Using GPAW with PBEsol, we computed the ionisation energy and surface energy of 9 films with (100) faces. The results are listed in the table.

```
crystal,crystal structure,film,ionisation energy (eV),surface energy (J/m²)
Mg3Se2S(100),I-4m2,4.1 Å,6.16,0.464
Ga2InAs3(100),Imm2,4.1 Å,5.20,0.516
LaNbSi2O8(100),I-4m2,6.9 Å,7.22,0.471
AlGaInAs3(100),Imm2,8.2 Å,5.02,0.664
TeSe5(100),C2,21.1 Å,5.48,0.362
CsCNO(100),Pnma,7.8 Å,5.71,0.094
MgGeO3(100),Pnma,7.7 Å,6.53,1.507
MgHg2SeS2(100),I-4m2,4.2 Å,5.61,0.284
In3As2P(100),I-4m2,4.3 Å,5.14,0.497
```

MgGeO3(100) came out with the highest surface energy, 1.507 J/m², and CsCNO(100) with the lowest surface energy, 0.094 J/m². No clear relation between surface energy and ionisation energy could be seen in this table.